This table covers 12 crystals that contain oxygen. Their volume per atom and density come from SevenNet-0+D3(BJ) calculations run in SevenNet 0.13.0. The mean atomic mass column is derived from each formula rather than computed.

| crystal | mean atomic mass (u) | volume per atom (Å³) | density (g/cm³) |
|---|---|---|---|
| Al2O3 (R-3) | 20.4 | 8.975 | 3.773 |
| Mg4CdO5 (Immm) | 29.0 | 10.224 | 4.704 |
| KSrCO3F (P-6m2) | 29.4 | 16.213 | 3.010 |
| BSbO4 (I-4) | 32.8 | 13.376 | 4.067 |
| ScNbO4 (P2/c) | 33.6 | 11.846 | 4.716 |
| ZnO (zinc blende) | 40.7 | 12.147 | 5.563 |
| MgIn2O4 (Imma) | 45.4 | 12.775 | 5.904 |
| YCuO2 (R-3m) | 46.1 | 15.406 | 4.970 |
| LaY2NbO7 (Cmcm) | 47.4 | 13.715 | 5.741 |
| Ba2YNbO6 (Fm-3m) | 55.2 | 15.438 | 5.942 |
| LiBiO2 (I4_1/amd) | 62.0 | 13.028 | 7.900 |
| LaNdO3 (P3m1) | 66.2 | 15.787 | 6.966 |

The density and the mean atomic mass mostly rise together across the table. Compare Al2O3 with KSrCO3F: the density is 3.773 g/cm³ against 3.010 g/cm³, while the mean atomic mass is 20.4 u against 29.4 u, so Al2O3 has the lower mean atomic mass despite the higher density. Volume per atom explains why KSrCO3F is less dense than Al2O3. It is 16.213 Å³ for KSrCO3F and 8.975 Å³ for Al2O3. With density defined as mean atomic mass over volume per atom, this outweighs the heavier atoms of KSrCO3F. The density ranges from 3.010 g/cm³ for KSrCO3F to 7.900 g/cm³ for LiBiO2. Not all of these crystals are necessarily makeable, and calculations like these cannot tell. Some exist only on paper.